Notes on crystals that contain lanthanum: volume per atom, formation energy and density

This table lists the volume per atom, formation energy and density of 13 crystals that contain lanthanum. All values were calculated with r2SCAN in VASP.

| crystal | volume per atom (Å³) | formation energy (eV/atom) | density (g/cm³) |
|---|---|---|---|
| La2TiFeO6 (Fm-3m) | 12.1 | -3.19 | 6.535 |
| Li2LaIn (Heusler) | 22.5 | -0.42 | 4.934 |
| La3Pt2 (R-3) | 27.9 | -1.08 | 9.597 |
| LaScO3 (P3m1) | 13.9 | -3.65 | 5.544 |
| Ba2LaNbO6 (P4/mmm) | 16.7 | -3.10 | 5.988 |
| La9Pd2Pt4 (P1) | 28.0 | -0.95 | 8.868 |
| La2NiO4 (I4/mmm) | 13.4 | -3.03 | 7.099 |
| LaYAu2O4 (P-3m1) | 18.0 | -2.43 | 7.921 |
| LaIn2 (Imma) | 28.5 | -0.67 | 7.165 |
| LaSn2O6 (I-42m) | 14.4 | -2.06 | 6.064 |
| La2ScTiO6 (Fm-3m) | 12.8 | -3.60 | 6.075 |
| LaGe2BiO6 (R-3m) | 18.6 | -1.67 | 5.273 |
| La2SiGeO7 (Cm) | 15.2 | -3.14 | 4.856 |

Crystals with a higher formation energy tend to have a larger volume per atom as well. Compare La2TiFeO6 with LaScO3. The formation energy is -3.19 eV/atom for La2TiFeO6 and -3.65 eV/atom for LaScO3. By the tendency, you would expect the opposite of what we find: the volume per atom of La2TiFeO6 is smaller, 12.1 Å³ against 13.9 Å³.